In the following table I have gathered the defect formation energy, density of states near the Fermi level and outward shift of the neighbours of 10 point defects in crystals that contain gallium, which were obtained from PBEsol calculations carried out in the unnamed plane-wave code.

| crystal | crystal structure | defect | defect formation energy (eV) | DOS within 0.4 eV of the Fermi level (states/eV per atom) | mean outward shift of neighbours (Å) |
|---|---|---|---|---|---|
| CsSrGa4H4 | P2/m | H vacancy (site 2 of 2), cell of 39 atoms | 0.7 | 0.175 | 0.096 |
| Ga2In2Te5S | Cm | In vacancy (next to 1 S and 3 Te), cell of 29 atoms | 1.3 | 0.212 | -0.101 |
| LaMgGa | P-62m | Mg-on-La antisite, cell of 27 atoms | 1.1 | 0.510 | -0.036 |
| GaIn4Sb5 | R3m | Sb vacancy (site 2 of 5), cell of 29 atoms | 2.2 | 0.233 | -0.544 |
| K2Mg3Ga3 | R3m | Mg vacancy (next to 4 Ga, 4 K and 6 Mg), cell of 31 atoms | 0.1 | 0.371 | 0.013 |
| GaIn2Sb3 | P3m1 | In vacancy (site 1 of 2), cell of 23 atoms | 2.1 | 0.350 | -0.459 |
| BaGa6Ir | P4/mmm | Ga-on-Ir antisite, cell of 32 atoms | 0.9 | 0.338 | 0.112 |
| ThGaSi | I-4m2 | Th vacancy (next to 4 Ga and 8 Si), cell of 29 atoms | 3.7 | 0.596 | -0.065 |
| AlGaBi2 | P3m1 | Bi-on-Ga antisite, cell of 36 atoms | 0.9 | 0.138 | 0.307 |
| Sr2AlGa3Au4 | P-4m2 | Ga-on-Au antisite (site 1 of 3), cell of 30 atoms | 0.2 | 0.429 | 0.002 |

The outward shift of the neighbours and the defect formation energy appear to be inversely linked, since a larger outward shift of the neighbours generally comes with a lower defect formation energy in this set. The Bi-on-Ga antisite in AlGaBi2 does not follow this trend, however: its outward shift of the neighbours is larger than that of the Mg vacancy in K2Mg3Ga3 (0.307 Å against 0.013 Å), yet its defect formation energy, 0.9 eV, is higher than the 0.1 eV of the Mg vacancy in K2Mg3Ga3.

Only neutral defects are considered, and their energies are relative to the pure elements with which atoms are exchanged.